# Band gap and net spin moment per atom of single layers that contain bromine

Each row of the table is one of 10 single layers that contain bromine. The columns give the band gap and net spin moment per atom from r2SCAN calculations. The unnamed code was used for all of them. These calculations use structures that were relaxed with PBEsol.

| crystal | band gap (eV) | net moment per atom (μB) |
|---|---|---|
| CrNiS2Br2 | 0.0 | 0.5 |
| Cr2I5Br | 1.7 | 0.8 |
| MnFeBr4 | 0.0 | 1.5 |
| CrCoS2Br2 | 0.2 | 0.5 |
| VPd5Br2 | 0.0 | 0.1 |
| CrBr3 | 2.3 | 0.8 |
| Cr2IBr5 | 2.1 | 0.8 |
| CrIBr2 | 1.9 | 0.8 |
| MnCrS2Br2 | 0.0 | 1.2 |
| NiPd5Br2 | 0.0 | 0.4 |

In this table, knowing the band gap of a crystal tells us little about its net spin moment per atom.